So far, 9 crystals of three elements have been calculated with r2SCAN (shifted to the HSEsol gap) in VASP, and their refractive index at 193 nm and median optical transition energy are listed in the table.

| crystal | structure | refractive index at 193 nm | median optical transition energy (eV) |
|---|---|---|---|
| AlCuS2 | Pmn2_1 | 2.622 | 6.98 |
| GeSiO3 | cubic perovskite | 2.318 | 7.12 |
| AlCuS2 | I-42d | 2.273 | 7.79 |
| TiGeO3 | cubic perovskite | 2.256 | 5.70 |
| Mn3MoO6 | R-3 | 1.915 | 2.27 |
| Pb3Te2Se | I4/mmm | 1.254 | 2.48 |
| Mg2ZnAs2 | P3m1 | 1.230 | 4.13 |
| Mg2HgAs2 | P3m1 | 1.109 | 3.06 |
| Ge3Te2Se | I4/mmm | 1.039 | 1.57 |

Among these crystals, AlCuS2 (I-42d) has the highest median optical transition energy (7.79 eV) and Ge3Te2Se the lowest (1.57 eV). With some exceptions, the crystals whose median optical transition energy is higher also show a higher refractive index at 193 nm. For AlCuS2 (I-42d) and AlCuS2 (Pmn2_1), things go the other way: AlCuS2 (I-42d) leads in median optical transition energy with 7.79 eV against 6.98 eV, but its refractive index at 193 nm is lower, at 2.273 compared with 2.622. Another exception concerns Mg2ZnAs2 and Mn3MoO6. With 4.13 eV against 2.27 eV, Mg2ZnAs2 has the higher median optical transition energy of the two, but its refractive index at 193 nm (1.230) is lower than that of Mn3MoO6 (1.915).